Calculated density and mean nearest-neighbour distance for crystals of space group R-3m

Below, the table shows the density and mean nearest-neighbour distance of 15 crystals of space group R-3m, as we calculate them with r2SCAN+rVV10 in the unnamed plane-wave code. The formula of each crystal fixes its mean atomic mass, so this column is not a result of the calculations.

```
crystal,density (g/cm³),mean atomic mass (u),mean nearest-neighbour distance (Å)
HfNi3,11.83,88.6,2.5040
HfFe3,10.36,86.5,2.5150
MnBr2,4.48,71.6,2.6785
AlMo,6.64,61.5,2.7694
CdCl2,4.11,61.1,2.6375
AlSiTe,3.73,60.9,2.4979
Cr3AlCd2S8,4.10,47.4,2.4263
Y3AlN4,5.60,43.7,2.3293
Li2Pd3TeO8,5.93,42.1,1.9591
MnCl2,3.10,41.9,2.5281
Li2Pd3SeO8,5.68,38.6,1.8956
FeNiSi4,4.95,37.8,2.2925
CoNiO2,6.66,37.4,1.8251
MnO,5.54,35.5,2.1995
MgCl2,2.38,31.7,2.4996
```

Of all the crystals here, AlMo shows the largest mean nearest-neighbour distance, at 2.7694 Å, while CoNiO2 shows the smallest mean nearest-neighbour distance, at 1.8251 Å. Most crystals follow one pattern here: the higher the mean atomic mass, the larger the mean nearest-neighbour distance. The trend breaks for Li2Pd3TeO8 and MgCl2. Although the mean atomic mass of Li2Pd3TeO8 is higher (42.1 u, compared with 31.7 u for MgCl2), the mean nearest-neighbour distance of Li2Pd3TeO8 is smaller (1.9591 Å, compared with 2.4996 Å). Li2Pd3TeO8 and MnCl2 have nearly the same mean atomic mass (42.1 u and 41.9 u), but their mean nearest-neighbour distances differ clearly (1.9591 Å and 2.5281 Å).